Below, 6 films with (100) faces that contain molybdenum are listed together with their mean nearest-neighbour distance and surface energy, which were obtained from PBEsol calculations in Quantum ESPRESSO.

```
crystal      crystal structure    film  mean nearest-neighbour distance (Å)  surface energy (J/m²)
NiPtMo(100)               Imm2   5.4 Å                                 2.49                   2.66
NbMo2(100)                Fmmm   7.9 Å                                 2.56                   3.43
ReMo2(100)                Fmmm   7.8 Å                                 2.56                   3.55
TaMo(100)                 Cmmm  11.2 Å                                 2.68                   3.58
W4Mo(100)                 C2/m  12.9 Å                                 2.62                   3.83
WMo(100)                  Cmmm   7.9 Å                                 2.64                   4.06
```

Crystals with a larger mean nearest-neighbour distance tend to have a higher surface energy as well. Against the trend, a larger mean nearest-neighbour distance is found for TaMo(100) than for W4Mo(100) (2.68 Å and 2.62 Å), whereas the surface energy of TaMo(100) is lower: 3.58 J/m², compared with 3.83 J/m². Of all entries, TaMo(100) has the largest mean nearest-neighbour distance, at 2.68 Å, while NiPtMo(100) has the smallest, at 2.49 Å.